The table below lists bulk modulus and elastic constant C11 for 14 crystals of space group I-4m2 that contain oxygen. All values are calculated, using MACE-MPA-0+D3(BJ) in MACE 0.3.16.

| crystal | bulk modulus (GPa) | C11 (GPa) |
|---|---|---|
| ScTaSi2O8 | 215 | 386 |
| ScNbSi2O8 | 210 | 368 |
| ZrHfSiGeO8 | 209 | 367 |
| ZrHfTiSiO8 | 207 | 364 |
| LaTaSiGeO8 | 198 | 359 |
| ZrHfGe2O8 | 204 | 352 |
| YNbSi2O8 | 195 | 349 |
| LaTaSi2O8 | 190 | 343 |
| ScNbGe2O8 | 201 | 334 |
| Hf2SiSnO8 | 206 | 324 |
| NbAlSi2O8 | 243 | 308 |
| LaTaGe2O8 | 181 | 306 |
| Ge2CO2 | 99 | 287 |
| Mg2Zn3O5 | 130 | 218 |

For elastic constant C11, ScTaSi2O8 is at the top with 386 GPa. Mg2Zn3O5 is at the bottom with 218 GPa. Bulk modulus and elastic constant C11 tend to go together. Where the bulk modulus is higher, the elastic constant C11 is usually higher too.

NbAlSi2O8 and LaTaSiGeO8 go against this. NbAlSi2O8 has the higher bulk modulus of the two (243 GPa against 198 GPa), but its elastic constant C11 is lower: 308 GPa against 359 GPa. I split the table. The 9 crystals that contain silicon average 352 GPa in elastic constant C11. The remaining ones average 299 GPa.